Crystals that contain lithium, calculated effective electron mass, minimum direct gap and effective hole mass

Below are effective electron mass, minimum direct gap and effective hole mass of 6 crystals that contain lithium. We calculated them with GPAW at the LDA level. Before these calculations, all structures had been relaxed with PBE+D3(BJ). Mean atomic masses were not calculated. They were taken from the formulas.

```
crystal,structure,electron mass (mₑ),mean atomic mass (u),minimum direct gap (eV),hole mass (mₑ)
LiPH2O2,C2/m,1.07,12.0,4.9,3.2
Li2TeO3,C2/c,1.74,31.6,3.5,2.3
LiYNCl,R3m,0.68,36.3,3.4,1.7
LiNbSb2O6,P4mm,0.58,43.9,1.1,1.0
LiAlBr4,Cmmm,0.31,58.9,2.1,1.1
LiAuI4,P2_1/c,0.65,118.6,0.5,1.2
```

Of all entries, Li2TeO3 has the largest effective electron mass, 1.74 mₑ. LiAlBr4 has the smallest one, 0.31 mₑ. The effective electron mass tends to follow the effective hole mass. Higher values of one mostly come with higher values of the other. LiPH2O2 breaks the pattern when set beside Li2TeO3. Its effective hole mass is larger (3.2 mₑ against 2.3 mₑ). Its effective electron mass, however, is smaller (1.07 mₑ against 1.74 mₑ). 3 crystals in the table contain oxygen. Their mean effective electron mass is 1.13 mₑ, compared with 0.55 mₑ for the remaining ones.

Not every crystal here is known to be makeable. Calculations like these cannot settle that. Some exist only on paper.